### Films with (010) faces compared by band gap, electron affinity and ionisation energy

This table holds band gap, electron affinity and ionisation energy for 13 films with (010) faces. The values come from HSE06 calculations in VASP 6.6.1. Crystal structures come from a prior relaxation with PBEsol.

```
crystal	crystal structure	film	band gap (eV)	electron affinity (eV)	ionisation energy (eV)
Cu2SnS3(010)	Cc	5.7 Å	0.770	4.81	5.6
SnS(010)	Pnma	6.0 Å	1.081	4.11	5.2
SiGe(010)	Imm2	12.9 Å, H-capped	1.109	3.62	4.7
Al2GaSb3(010)	Imm2	19.6 Å	1.225	3.89	5.1
InTe(010)	C2/m	4.4 Å	1.297	4.14	5.4
Al4AsP3(010)	Cm	9.8 Å	1.602	4.49	6.1
RbHfAgTe3(010)	P2_1/m	12.5 Å	1.618	3.51	5.1
AlGa2Sb2As(010)	Imm2	4.2 Å	1.774	3.57	5.3
Al3InBi3As(010)	Cm	4.4 Å	1.799	3.32	5.1
Ag2GeS3(010)	Cmc2_1	10.4 Å	2.048	4.21	6.3
V2SO4(010)	–	12 Å, S at the surface	2.054	5.29	7.3
CrF2(010)	P2_1/c	4.6 Å	2.667	3.83	6.5
HfTiO4(010)	Pc	14.2 Å	4.334	4.27	8.6
```

The ionisation energy ranges from 4.7 eV for SiGe(010) to 8.6 eV for HfTiO4(010). Crystals with a larger electron affinity mostly have a higher ionisation energy. Compare Cu2SnS3(010) and CrF2(010): the electron affinity is 4.81 eV against 3.83 eV, the ionisation energy 5.6 eV against 6.5 eV, so Cu2SnS3(010) combines a larger electron affinity with an ionisation energy that is lower. Ag2GeS3(010) (4.21 eV) and HfTiO4(010) (4.27 eV) nearly match in electron affinity. In ionisation energy they differ clearly, 6.3 eV against 8.6 eV.